We calculated the lattice parameter a and density of states near the Fermi level of 10 crystals of space group I-42m that contain oxygen. The calculations used PBE and were run in VASP. The mean atomic mass comes from the formula, not from the calculations.

```
crystal     a (Å)  DOS within 0.2 eV of the Fermi level (states/eV per atom)  mean atomic mass (u)
V2CrO6     3.6863                                                      0.497                  27.8
Cu2GeO4    5.2696                                                      0.493                  37.7
SrNb2PbO6  5.7435                                                      0.329                  57.7
BaRu2PbO6  5.6496                                                      0.444                  64.3
CaRu2PbO6  5.5058                                                      0.572                  54.5
BaCaTa2O6  5.7567                                                      0.248                  63.5
Cu2HgSnO4  5.0734                                                      0.607                  63.8
InAgSn2O6  5.6381                                                      0.042                  55.6
CaTa2PbO6  5.6837                                                      0.346                  70.5
SrCaTa2O6  5.6671                                                      0.269                  58.6
```

The density of states near the Fermi level ranges from 0.042 states/eV per atom for InAgSn2O6 to 0.607 states/eV per atom for Cu2HgSnO4. Crystals with a larger lattice parameter a mostly have a lower density of states near the Fermi level.

SrNb2PbO6 and InAgSn2O6 break the tendency. With 5.7435 Å, SrNb2PbO6 has a larger lattice parameter a than InAgSn2O6, which has 5.6381 Å. Yet the density of states near the Fermi level of SrNb2PbO6, 0.329 states/eV per atom, is higher than that of InAgSn2O6, 0.042 states/eV per atom. InAgSn2O6 and SrCaTa2O6 are close in lattice parameter a, at 5.6381 Å and 5.6671 Å. In density of states near the Fermi level they are far apart, at 0.042 states/eV per atom and 0.269 states/eV per atom.